Electron affinity, band gap and ionisation energy of single layers

The following table contains electron affinity, band gap and ionisation energy for 7 single layers. The values were calculated with VASP at the PBE level.

| crystal | electron affinity (eV) | band gap (eV) | ionisation energy (eV) |
|---|---|---|---|
| Bi2Sb2Te3SeS2 | 4.758 | 0.64 | 5.397 |
| GeSn2Sb6Te12 | 4.288 | 0.64 | 4.931 |
| Zr2Hf2Te3Se3S2 | 4.951 | 0.18 | 5.135 |
| VReSe4 | 4.148 | 1.01 | 5.156 |
| Bi2Sb2Se3S3 | 5.203 | 0.57 | 5.772 |
| LuBiI6 | 3.552 | 3.02 | 6.568 |
| GaAgBr4 | 4.742 | 1.44 | 6.184 |

The largest band gap in the table is found for LuBiI6 (3.02 eV), the smallest for Zr2Hf2Te3Se3S2 (0.18 eV). The electron affinity is mostly smaller where the band gap is larger. An exception is formed by Bi2Sb2Se3S3 and Zr2Hf2Te3Se3S2: the band gap of Bi2Sb2Se3S3 (0.57 eV) is larger than that of Zr2Hf2Te3Se3S2 (0.18 eV), yet its electron affinity (5.203 eV) is larger than that of Zr2Hf2Te3Se3S2 (4.951 eV). The 4 crystals that contain selenium have a mean band gap of 0.60 eV, the others one of 1.70 eV.